**A look at electron affinity, ionisation energy and minimum direct gap in films with (001) faces that contain germanium**

What follows are the calculated electron affinity, ionisation energy and minimum direct gap of 15 films with (001) faces that contain germanium. The method was PBE, and the program was Quantum ESPRESSO.

```
crystal        crystal structure                    film  electron affinity (eV)  ionisation energy (eV)  minimum direct gap (eV)
Si2Ge(001)                  C2/m         3.8 Å, H-capped                   3.049                     5.0                      2.0
Ge(001)                 P4_32_12         5.3 Å, H-capped                   3.455                     5.2                      1.9
Si3Ge(001)                  Cmcm         7.8 Å, H-capped                   3.456                     4.7                      1.3
Si4Ge(001)                  C2/m         8.3 Å, H-capped                   3.523                     5.0                      1.6
ZrGeO4(001)               I4_1/a                   8.0 Å                   3.818                     7.5                      3.7
Ga2Ge2O7(001)               C2/c                   4.6 Å                   4.149                     6.9                      2.7
HfGeO4(001)               I4_1/a                   5.3 Å                   4.193                     7.4                      3.5
SiGeSn2(001)                C2/m        15.0 Å, H-capped                   4.194                     4.4                      0.2
MgGeO3(001)                 C2/m                  11.9 Å                   4.541                     7.1                      2.7
Al4GeO8(001)                C2/m                  22.8 Å                   4.647                     6.6                      1.9
TiGe2O6(001)                  C2                   5.9 Å                   4.970                     7.8                      2.9
Ge5Se2O8(001)                  –  9 Å, Se at the surface                   5.138                     6.3                      1.2
SiGeO4(001)                 P2_1                  21.4 Å                   5.491                     8.1                      2.6
GeO2(001)                   Pa-3                   9.5 Å                   5.513                     7.5                      2.0
GeSnO4(001)               P2_1/c                   5.1 Å                   6.308                     7.4                      1.1
```

ZrGeO4(001) has the largest minimum direct gap in the table. The smallest belongs to SiGeSn2(001). The minimum direct gap and the ionisation energy mostly move together. A larger minimum direct gap usually comes with a higher ionisation energy. The tendency does not hold for Si2Ge(001) and GeSnO4(001). Of the two, Si2Ge(001) has the larger minimum direct gap, at 2.0 eV compared with 1.1 eV. But its ionisation energy of 5.0 eV is lower than the 7.4 eV of GeSnO4(001).